We computed the minimum direct gap and mean nearest-neighbour distance of 11 crystals that contain bismuth at the PBEsol level in VASP, and the table gathers the values. The mean atomic mass listed alongside is simply derived from each formula.

```
crystal            minimum direct gap (eV)  mean atomic mass (u)  mean nearest-neighbour distance (Å)
MgVBiO5 (P2_1/c)                     3.047                  45.5                                 1.85
Li6BiSb (R-3m)                       1.223                  46.5                                 2.82
NbBiO4 (P-1)                         2.554                  61.0                                 1.98
TiRuBi2O6 (R-3)                      0.628                  66.3                                 2.06
Ba2BiSbO6 (C2/m)                     2.669                  70.1                                 2.17
LaAl2Bi5O12 (Cm)                     2.799                  71.5                                 2.02
Al3BiAs2 (Imm2)                      0.605                  73.3                                 2.50
LaBiO3 (R3c)                         3.278                  79.2                                 2.29
Ga2BiSe4 (P4/nnc)                    1.925                  94.9                                 2.50
BiSbTe2Se2 (Cm)                      0.425                 124.0                                 2.71
BiSbTe3 (Pnma)                       0.368                 142.7                                 2.94
```

On the whole, the mean nearest-neighbour distance falls as the minimum direct gap rises. Compare LaBiO3 and NbBiO4. LaBiO3 has the larger minimum direct gap, 3.278 eV against 2.554 eV, yet the mean nearest-neighbour distance of LaBiO3, at 2.29 Å, is larger than the 1.98 Å of NbBiO4. The 6 crystals that contain oxygen have a mean minimum direct gap of 2.496 eV, compared with 0.909 eV for the rest.

These results say nothing about whether every crystal here can be made. Some are known only from calculations.